Table of effective electron mass and minimum direct gap for crystals that contain chlorine

This table holds calculated effective electron mass and minimum direct gap for 14 crystals that contain chlorine. I ran the calculations in VASP at the LDA level. The crystal structures come from an earlier relaxation with PBEsol.

| crystal | structure | electron mass (mₑ) | minimum direct gap (eV) |
|---|---|---|---|
| Cs2GaCuCl6 | P-3m1 | 0.7 | 0.81 |
| NaICl2O2 | Cmcm | 0.9 | 2.82 |
| Rb4Br3Cl | Im-3m | 0.3 | 3.98 |
| TlHClF | Ima2 | 0.4 | 2.58 |
| Cs2ScCuCl6 | P-3m1 | 1.5 | 1.75 |
| K2BrClO6 | R3m | 1.0 | 4.29 |
| LiNbCl6 | R-3 | 1.4 | 2.08 |
| RbK2BiCl6 | Fm-3m | 0.6 | 3.76 |
| Cs2InCuCl6 | P-3m1 | 0.6 | 1.01 |
| Cs2AlCuCl6 | P-3m1 | 0.4 | 2.17 |
| Ca2SbCl | P3m1 | 0.3 | 1.27 |
| K4Br3Cl | Im-3m | 0.3 | 3.92 |
| BaCl2 | P-62m | 0.6 | 4.25 |
| Cs4ZnCl6 | Im-3m | 0.5 | 3.80 |

For Cs2AlCuCl6 0.4 mₑ, Cs2GaCuCl6 0.7 mₑ, Cs2InCuCl6 0.6 mₑ, I find the effective electron mass going up at some steps and down at others. I see no clear relation between the effective electron mass and the minimum direct gap in this table.